### The work function and density of states near the Fermi level of films that contain silicon from calculations

Below, the table shows the work function and density of states near the Fermi level of 9 films that contain silicon, as we calculate them with PBE in SIESTA. Before these calculations, we relax the crystal structures with LDA.

| crystal | crystal structure | film | work function (eV) | DOS within 0.2 eV of the Fermi level (states/eV per atom) |
|---|---|---|---|---|
| Hf10Si3Ge2(101) | – | 10 Å, Ge at the surface | 3.148 | 0.60 |
| Hf10Ga2Si3(101) | – | 10 Å, Ga at the surface | 3.300 | 0.76 |
| NbSiC2(10-10) | P6_3mc | 13.7 Å | 3.392 | 0.39 |
| TiSiGe(010) | Fdd2 | 10.7 Å | 3.682 | 0.63 |
| YIr2Si2(100) | I4/mmm | 12.0 Å | 4.147 | 0.48 |
| Ni2SiGe(010) | Pmc2_1 | 11.2 Å | 4.170 | 0.49 |
| W3Si4Ge2(010) | C2/m | 4.6 Å | 4.592 | 0.57 |
| PdPtSi2(100) | Pmn2_1 | 3.5 Å | 4.838 | 0.64 |
| CoSi2(111) | fluorite | 15.3 Å | 4.989 | 0.46 |

Sorting the crystals by work function does not bring the density of states near the Fermi level into any clear order. At 0.76 states/eV per atom, the density of states near the Fermi level of Hf10Ga2Si3(101) is the highest density of states near the Fermi level in the table. The lowest density of states near the Fermi level belongs to NbSiC2(10-10), with 0.39 states/eV per atom.